For 10 crystals that contain indium, the table lists band gaps. These are calculated values, obtained with PBE in CP2K 2026.2. These calculations start from structures relaxed earlier with PBEsol. Just to be clear, the mean atomic masses are not computed results but are simply derived from the formulae.

| crystal | structure | mean atomic mass (u) | band gap (eV) |
|---|---|---|---|
| Sc2Al2InN5 | R-3m | 32.87 | 1.42 |
| YInN2 | P4/mmm | 57.94 | 0.00 |
| NaLiIn4Ag2S8 | C2 | 60.09 | 1.20 |
| Sc2AlInN4 | P2/m | 35.97 | 1.42 |
| In2W2PC | Amm2 | 106.72 | 0.00 |
| Sc2InN3 | I4/mmm | 41.13 | 0.52 |
| Ca3In2As4 | Pnnm | 72.17 | 0.22 |
| In2Ni3Pd | P-6m2 | 85.36 | 0.00 |
| YAl4Ga4InN10 | Pm | 36.53 | 1.17 |
| In4Ni7Au | P-6m2 | 88.93 | 0.00 |

The 3 crystals that contain aluminium have a mean band gap of 1.34 eV, compared with 0.28 eV for the rest. There is a general tendency for the mean atomic mass to be lower where the band gap is larger. NaLiIn4Ag2S8 has a larger band gap than Sc2InN3 (1.20 eV against 0.52 eV), but its mean atomic mass, 60.09 u, is higher than that of Sc2InN3, 41.13 u. The calculations don't establish that all of these crystals can be made. Some are purely hypothetical.